### Outward shift of the neighbours and maximum shift of a host atom of indium vacancies in crystals that contain nitrogen

For 15 indium vacancies in crystals that contain nitrogen, the outward shift of the neighbours and maximum shift of a host atom were calculated with PBE, using Quantum ESPRESSO 7.5, and the results are collected in the following table.

\begin{tabular}{lrrrr}
\hline
crystal & crystal structure & defect & mean outward shift of neighbours (Å) & max. shift of a host atom (Å) \\
\hline
In4PN3 & P-43m & In vacancy, cell of 31 atoms & 0.148 & 0.67 \\
In2PN & R3m & In vacancy (next to 4 P), cell of 31 atoms & -0.415 & 0.48 \\
GaIn5N6 & P3m1 & In vacancy (site 2 of 5), cell of 35 atoms & 0.236 & 0.27 \\
Al3InN4 & P3m1 & In vacancy, cell of 31 atoms & 0.087 & 0.21 \\
InAlN2 & Pmn2\_1 & In vacancy, cell of 31 atoms & 0.136 & 0.21 \\
GaIn3N4 & P3m1 & In vacancy (site 1 of 3), cell of 31 atoms & 0.167 & 0.20 \\
AlGa2In3N6 & P3m1 & In vacancy (site 1 of 3), cell of 35 atoms & 0.094 & 0.18 \\
Al2InN3 & Cm & In vacancy (site 2 of 2), cell of 35 atoms & 0.107 & 0.18 \\
YAl2InN4 & P3m1 & In vacancy, cell of 31 atoms & 0.122 & 0.17 \\
InN & rock salt & In vacancy, cell of 31 atoms & 0.166 & 0.17 \\
YSc2InN4 & C2/m & In vacancy, cell of 31 atoms & 0.139 & 0.16 \\
GaInN2 & P-4m2 & In vacancy, cell of 31 atoms & 0.137 & 0.15 \\
ScInN2 & Amm2 & In vacancy (site 3 of 3), cell of 23 atoms & 0.115 & 0.13 \\
YScInN3 & Pmmm & In vacancy (site 2 of 2), cell of 23 atoms & 0.093 & 0.12 \\
Sc2InN3 & P-3m1 & In vacancy, cell of 23 atoms & 0.107 & 0.11 \\
\hline
\end{tabular}

- Within this set of crystals, the outward shift of the neighbours does not appear to depend on the maximum shift of a host atom in any systematic way.
- Separating out the 4 crystals that contain scandium gives a mean maximum shift of a host atom of 0.13 Å for this group and 0.26 Å for the others.
- At the extremes of the table are the In vacancy in In4PN3, whose maximum shift of a host atom of 0.67 Å is the largest maximum shift of a host atom listed, and the In vacancy in Sc2InN3, whose maximum shift of a host atom of 0.11 Å is the smallest maximum shift of a host atom.